# Computed density and volume per atom for crystals of space group P4mm

Listed below are the density and volume per atom of 19 crystals of space group P4mm, as calculated with PBE in VASP.

```
crystal   density (g/cm³)  volume per atom (Å³)
BeH2                  1.0                  6.12
B5P                   1.7                 13.47
LiS3                  1.8                 24.19
SrAlO4                2.1                 23.73
VAl3F                 2.3                 21.85
Cs3KSb                2.6                 72.61
Al2GaP2               3.1                 19.97
K2Be2Pt               3.2                 30.43
Al2BAs2               4.1                 17.53
Ti2B3                 4.1                 10.32
Be2Cd2S               4.1                 22.11
B2SbI3                4.8                 30.14
K2AlRu4               5.3                 22.64
ZnTe3O                5.4                 28.67
Cd3O2                 5.6                 21.71
YGa3Te                5.7                 24.96
Ti3Te2Se              6.2                 21.35
Cd4Te3O               6.4                 27.73
Pt2H5                10.1                  9.27
```

When the crystals are compared by volume per atom, no consistent pattern in the density emerges. Dividing the mean atomic mass by the volume per atom gives the density. If u and Å³ are used, the result is multiplied by 1.6605 to be expressed in g/cm³.

As is common for PBE, the calculated volumes are expected to be slightly too large and the densities slightly too small.